For 19 crystals of space group P4/mmm, the minimum direct gaps below were calculated with revPBE in GPAW. The structures were relaxed beforehand with PBEsol. Mean atomic masses are taken from the formula and were not calculated.

| crystal | mean atomic mass (u) | minimum direct gap (eV) |
|---|---|---|
| LuYAl2O6 | 41.4 | 3.704 |
| BaSrZr2O6 | 50.3 | 3.583 |
| Ba2ZrHfO6 | 64.0 | 3.566 |
| MgZrAl2O6 | 26.5 | 2.701 |
| ZrAl2PbO6 | 44.8 | 2.685 |
| SrHfSnPbO6 | 68.8 | 2.586 |
| HfSnPb2O6 | 80.8 | 2.547 |
| ZrHfPb2O6 | 78.0 | 2.484 |
| BaZrAl2O6 | 37.9 | 2.178 |
| RbLaSn2O6 | 55.8 | 1.945 |
| LiTl2BiCl6 | 83.7 | 1.598 |
| Rb2LiBiCl6 | 60.0 | 1.578 |
| HfTiO4 | 48.4 | 1.492 |
| Cs2LiBiCl6 | 69.4 | 1.413 |
| HfSnO4 | 60.2 | 1.095 |
| MgTiAl2O6 | 22.2 | 0.973 |
| SrTiAl2O6 | 28.5 | 0.896 |
| YScAl2N4 | 30.5 | 0.524 |
| Ba2TiPbO6 | 62.6 | 0.500 |

There is no evident relation between mean atomic mass and minimum direct gap in these data.